# Table of transverse speed of sound and mean nearest-neighbour distance for elemental crystals

For each of the 12 elemental crystals below, the transverse speed of sound and mean nearest-neighbour distance were calculated with PBEsol, using Quantum ESPRESSO.

```
crystal,structure,transverse speed of sound (km/s),mean nearest-neighbour distance (Å)
Rb,hcp,0.65,4.94
Tl,bcc,0.80,3.33
Pb,diamond,1.03,2.99
Au,hcp,1.27,2.86
Pt,P6_3/mmc,1.75,2.75
Pd,P6_3/mmc,2.02,2.74
Mo,bcc,3.48,2.71
Ge,diamond,3.01,2.46
Ni,fcc,3.42,2.45
Ni,hcp,3.11,2.45
Co,Fd-3m,3.22,2.40
Be,fcc,7.71,2.22
```

The highest transverse speed of sound here belongs to Be (7.71 km/s), and the lowest to Rb (0.65 km/s). On the whole, the transverse speed of sound tends to be lower where the mean nearest-neighbour distance is larger. The tendency does not hold for Mo and Ni (hcp). Although Mo has a larger mean nearest-neighbour distance (2.71 Å, against 2.45 Å for Ni (hcp)), its transverse speed of sound of 3.48 km/s is higher than the 3.11 km/s of Ni (hcp).